Refractive index at 193 nm, extinction coefficient at 193 nm and median optical transition energy across a set of crystals of three elements

The table lists the refractive index at 193 nm, extinction coefficient at 193 nm and median optical transition energy of 6 crystals of three elements, all calculated with r2SCAN (shifted to the DD-RSH-CAM gap) in VASP.

```
crystal	structure	refractive index at 193 nm	extinction coefficient at 193 nm	median optical transition energy (eV)
Sc3Ga5N8	I-4m2	3.17	1.707	7.714
Si2PN3	P2_1	3.00	1.274	7.803
ZnSiN2	Pna2_1	2.50	0.122	11.406
Ge2PN3	P2_1	2.46	1.753	5.831
Si5SnN8	Pm	2.34	0.137	12.073
Li3TaO4	I-43m	2.08	0.000	12.776
```

The median optical transition energy and the refractive index at 193 nm tend to move in opposite directions: crystals with a higher median optical transition energy mostly show a lower refractive index at 193 nm. The tendency does not hold for Si2PN3 and Ge2PN3. Of the two, Si2PN3 has the higher median optical transition energy (7.803 eV against 5.831 eV), while its refractive index at 193 nm is higher: 3.00 against 2.46. At 3.17, the refractive index at 193 nm of Sc3Ga5N8 is the highest in the set. That of Li3TaO4, 2.08, is the lowest.